### Calculated electronic permittivity and minimum optical phonon frequency of crystals that contain fluorine

For 7 crystals that contain fluorine, the electronic permittivity and minimum optical phonon frequency were calculated in VASP at the PBEsol level and are listed below.

```
crystal,structure,electronic relative permittivity,min. optical phonon at Γ (cm⁻¹)
Li2ZrF6,P-31m,2.38,161
ScF3,P-3m1,2.84,157
BaSrF4,R-3m,2.36,79
Cs2LiGaH4F2,C2/m,3.19,50
SnF2,P2_12_12_1,3.71,44
GeF2,P4_12_12,3.18,40
PbF3,Fm-3m,3.23,-34
```

Of all entries, Li2ZrF6 has the highest minimum optical phonon frequency at 161 cm⁻¹, while PbF3 has the lowest at -34 cm⁻¹. Electronic permittivity and minimum optical phonon frequency tend to move in opposite directions here, with some exceptions.

One exception: Li2ZrF6 has the higher electronic permittivity (2.38 against 2.36 for BaSrF4), yet its minimum optical phonon frequency (161 cm⁻¹) is higher than that of BaSrF4 (79 cm⁻¹). Similar electronic permittivity does not guarantee similar minimum optical phonon frequency: Li2ZrF6 (2.38, 161 cm⁻¹) and BaSrF4 (2.36, 79 cm⁻¹) are a case in point. Per the usual convention, the table gives imaginary phonon frequencies as negative numbers. Should any appear for a structure, that structure is unstable in the form listed.